In this experiment 12 crystals with the rutile structure that contain oxygen were calculated with PET-OMat-S in UPET, and their density, lattice parameter c and mean nearest-neighbour distance are set out below. Mean atomic masses were obtained from the formulae rather than computed.

| crystal | density (g/cm³) | c (Å) | mean nearest-neighbour distance (Å) | mean atomic mass (u) |
|---|---|---|---|---|
| ZrO2 | 5.213 | 3.265 | 2.116 | 41.07 |
| CeO2 | 5.933 | 3.620 | 2.268 | 57.37 |
| MnO2 | 4.929 | 2.941 | 1.915 | 28.98 |
| OsO2 | 11.230 | 3.213 | 1.968 | 74.08 |
| PtO2 | 11.139 | 3.209 | 2.009 | 75.69 |
| TeO2 | 5.979 | 3.441 | 2.188 | 53.20 |
| MoO2 | 5.908 | 3.255 | 2.020 | 42.65 |
| RuO2 | 6.938 | 3.139 | 1.955 | 44.36 |
| TiO2 | 4.131 | 2.967 | 1.962 | 26.62 |
| NbO2 | 5.629 | 2.951 | 2.044 | 41.63 |
| MgO2 | 2.557 | 3.144 | 2.017 | 18.77 |
| HfO2 | 9.176 | 3.223 | 2.095 | 70.16 |

The largest mean nearest-neighbour distance belongs to CeO2 (2.268 Å) and the smallest to MnO2 (1.915 Å). Sorting the table by mean nearest-neighbour distance shows the lattice parameter c increasing for the most part. An exception is NbO2: its mean nearest-neighbour distance is larger than that of OsO2 (2.044 Å against 1.968 Å), yet its lattice parameter c is smaller (2.951 Å against 3.213 Å).